Computed substitution energy, distance to the site's neighbours and change in volume per atom across point defects in crystals that contain niobium

Collected below are 9 point defects in crystals that contain niobium and their substitution energy, distance to the site's neighbours and change in volume per atom, each value the result of a PET-OMat-S calculation in UPET 0.3.1.

| crystal | crystal structure | defect | substitution energy (eV) | mean distance to neighbours (Å) | change in volume (%) |
|---|---|---|---|---|---|
| TiNb2C3 | Immm | Cl-doped, cell of 30 atoms | 1.258 | 2.5168 | 3.810 |
| TaNbN2 | Cm | Sb-doped, cell of 24 atoms | 5.339 | 2.4305 | 2.247 |
| NbB | Cmcm | P-doped, cell of 28 atoms | 0.736 | 2.0892 | 2.002 |
| NbVN2 | Pmm2 | Ni-doped, cell of 32 atoms | 3.444 | 2.2275 | 0.405 |
| NbCu3Se4 | P-43m | As-doped, cell of 32 atoms | 1.345 | 2.4482 | -0.067 |
| Ca2Nb2O7 | Fd-3m | Ta-doped, cell of 44 atoms | -1.272 | 1.9894 | -0.178 |
| Hf2Ti2NbN5 | R3m | W-doped, cell of 40 atoms | 2.021 | 2.2096 | -0.427 |
| HfNbN2 | P-3m1 | W-doped, cell of 32 atoms | 2.050 | 2.1954 | -0.512 |
| LaNbO4 | I4_1/a | Ge-doped, cell of 48 atoms | 4.455 | 1.8139 | -0.708 |

As a rule, change in volume per atom and distance to the site's neighbours rise together in this table. P-doped NbB and As-doped NbCu3Se4 go against this tendency. P-doped NbB has the larger change in volume per atom (2.002 % against -0.067 %), yet its distance to the site's neighbours is smaller than that of As-doped NbCu3Se4: 2.0892 Å compared with 2.4482 Å. Looking at change in volume per atom alone, Cl-doped TiNb2C3 leads with 3.810 %, and Ge-doped LaNbO4 trails with -0.708 %. In these figures, the defects carry no charge, and atoms are exchanged with the pure elements.